# Calculated minimum direct gaps for crystals that contain sulfur

This page collects the minimum direct gaps of 7 crystals that contain sulfur, as calculated with MVS in VASP 6.6.1. The geometries used here come from an earlier relaxation with HSE06+D3. No calculation is needed for the mean atomic mass, which is fixed by the chemical formula.

| crystal | minimum direct gap (eV) | mean atomic mass (u) |
|---|---|---|
| NbS3 (P-1) | 0.810 | 47.3 |
| Bi2S2O (P4/nmm) | 1.260 | 99.6 |
| WS2 (P6_3/mmc) | 2.030 | 82.7 |
| SnS2 (P2_1/c) | 3.072 | 60.9 |
| GeS2 (P2_1/c) | 3.519 | 45.6 |
| H4CSN2 (Pmc2_1) | 4.075 | 9.5 |
| SiS2 (P2_1/c) | 4.143 | 30.7 |

The mean atomic mass and the minimum direct gap run roughly against each other in this table, in that a higher mean atomic mass usually comes with a smaller minimum direct gap. One exception is WS2 against NbS3: WS2 has the higher mean atomic mass (82.7 u against 47.3 u), yet its minimum direct gap is larger, at 2.030 eV compared with 0.810 eV.

The minimum direct gap decreases step by step along SiS2 4.143 eV, GeS2 3.519 eV, SnS2 3.072 eV, in which one element is replaced by the one below it in the same group. The minimum direct gap ranges from 0.810 eV for NbS3 up to 4.143 eV for SiS2.